The band gap, maximum atomic spin moment and density given below for 9 crystals of four elements were obtained from r2SCAN+rVV10 calculations performed with the unnamed code.

```
crystal               band gap (eV)  max. spin moment of an atom (μB)  density (g/cm³)
MnFeC2O6 (R-3)                  0.0                               4.3             3.92
Sr3Fe2Br2O5 (I4/mmm)            0.0                               3.6             5.15
VMnSn2Se8 (P-1)                 0.0                               3.5             5.74
Sr3MgFe2O6 (P4/mmm)             0.0                               3.2             5.05
CoMoTeO6 (P2_12_12)             1.6                               2.6             5.47
Ba2ZrMnO6 (P4/mmm)              0.2                               2.5             6.51
Ba2HfMnO6 (P4/mmm)              0.3                               2.5             7.69
V2Co4Si3Ge (Amm2)               0.0                               2.0             6.45
In2Co6CN (Fm-3m)                0.0                               1.2             9.08
```

Across the table, the density is highest for In2Co6CN (9.08 g/cm³) and lowest for MnFeC2O6 (3.92 g/cm³). As a rule, though not in every case, the density is lower for crystals whose maximum atomic spin moment is larger. A comparison of Ba2HfMnO6 and V2Co4Si3Ge runs against this tendency. Ba2HfMnO6 has the larger maximum atomic spin moment of the two (2.5 μB against 2.0 μB), while its density (7.69 g/cm³) is higher than that of V2Co4Si3Ge (6.45 g/cm³). The mean density is 4.71 g/cm³ for the 3 crystals that contain iron and 6.82 g/cm³ for those that do not.